For 10 crystals that contain calcium, the transverse speed of sound, band gap and shear modulus were calculated with PBEsol. The calculations were run in Quantum ESPRESSO, and the results are collected in the table below. Mean atomic masses are taken from the formula of each crystal.

```
crystal     structure  transverse speed of sound (km/s)  mean atomic mass (u)  band gap (eV)  shear modulus (GPa)
Ca2WMoO8          I-4                             2.552                 40.66           3.59                 34.5
BaCa3S4         Pm-3m                             3.319                 48.23           1.88                 34.9
SrCaPCl        P4/mmm                             3.127                 48.53           0.00                 30.2
CaPbF4           R-3m                             2.189                 53.88           4.49                 28.3
CaFe2As2       I4/mmm                             3.248                 60.32           0.00                 66.9
CaGe2       CdI2 type                             2.526                 61.78           0.00                 29.2
CaGe2          I4/mmm                             2.047                 61.78           0.00                 20.2
SrCaFe4As4       Cmmm                             3.021                 65.08           0.00                 59.9
SrCa2Se3        P-3m1                             2.784                 67.45           1.90                 32.5
Sr2CaAsBr3     P4/mmm                             2.332                 75.71           1.30                 21.3
```

The shear modulus ranges from 20.2 GPa for CaGe2 (I4/mmm) to 66.9 GPa for CaFe2As2. Where the transverse speed of sound is higher, the shear modulus is mostly higher too.

The tendency does not hold for SrCaPCl and Ca2WMoO8. Of the two, SrCaPCl has the higher transverse speed of sound, at 3.127 km/s compared with 2.552 km/s. Its shear modulus, however, is lower: 30.2 GPa compared with 34.5 GPa. The 3 crystals that contain arsenic have a mean shear modulus of 49.4 GPa. For the others, the mean is 30.0 GPa.

Not all of these crystals are necessarily possible to make. Calculations of this kind cannot show this, and some crystals exist only on paper.